# Crystals that contain oxygen: maximum atomic spin moment, band gap and formation energy

The table gives calculated maximum atomic spin moment, band gap and formation energy for 7 crystals that contain oxygen. The calculations were done in SIESTA 5.4.2 at the WC level.

```
crystal,structure,max. spin moment of an atom (μB),band gap (eV),formation energy (eV/atom)
Sc3TiO6,P-62m,0.37,0.00,-3.2972
Sr2MnCoO5,P4/mmm,2.89,0.00,-2.2739
Zr2VWO8,Cmmm,2.12,0.00,-2.9172
Mn3Cd2O8,C2/m,2.74,0.74,-1.7723
AlFeBi2O6,R3,3.96,0.85,-1.8257
Ca2Mn3O8,C2/m,2.71,0.91,-2.4664
NiAs2O6,P-31m,1.61,0.93,-1.0812
```

Crystals with a larger band gap mostly also have a higher formation energy. This does not hold for Ca2Mn3O8 and Mn3Cd2O8, though: the band gap of Ca2Mn3O8 is larger (0.91 eV compared with 0.74 eV), yet its formation energy is lower than that of Mn3Cd2O8 (-2.4664 eV/atom compared with -1.7723 eV/atom).